**Surface energy, ionisation energy, electron affinity and mean nearest-neighbour distance across films with (010) faces**

This table covers 9 films with (010) faces and gives surface energy, ionisation energy, electron affinity and mean nearest-neighbour distance for each. The values come from PBEsol calculations run in GPAW 26.7.0.

```
crystal        crystal structure    film  surface energy (J/m²)  ionisation energy (eV)  electron affinity (eV)  mean nearest-neighbour distance (Å)
GeSnO4(010)                 Cmmm   9.8 Å                  1.214                    7.19                   6.252                               1.9376
In6AsP5(010)                  Cm   6.3 Å                  0.735                    5.11                   4.690                               2.5342
LiAsSe2(010)                  Cc   8.1 Å                  0.238                    5.32                   4.629                               2.4359
LiAuTe4(010)                P2/c   4.4 Å                  0.237                    5.03                   4.153                               2.6075
InCuSeS(010)                  Cc   4.0 Å                  0.381                    5.41                   4.015                               2.3335
Ga3SbAs2(010)                 Cc  10.7 Å                  0.528                    4.77                   3.997                               2.4693
ZnCd3Te4(010)                 Cm  11.3 Å                  0.238                    5.32                   3.745                               2.6882
Na2CdCl4(010)               Pbam   5.9 Å                  0.231                    6.99                   2.997                               2.5981
RbYCdAs2(010)             Cmc2_1   7.5 Å                  0.902                    3.43                   2.936                               2.7589
```

At the top for mean nearest-neighbour distance stands RbYCdAs2(010), with 2.7589 Å. At the bottom stands GeSnO4(010), with 1.9376 Å. Sort the rows by mean nearest-neighbour distance, and the electron affinity mostly falls. Exceptions exist. Take In6AsP5(010): its mean nearest-neighbour distance, 2.5342 Å, is larger than that of InCuSeS(010), 2.3335 Å. Yet its electron affinity, 4.690 eV, is larger than that of InCuSeS(010), 4.015 eV. LiAuTe4(010) and Ga3SbAs2(010) are another exception. LiAuTe4(010) has the larger mean nearest-neighbour distance, 2.6075 Å against 2.4693 Å. Yet its electron affinity is larger, 4.153 eV against 3.997 eV.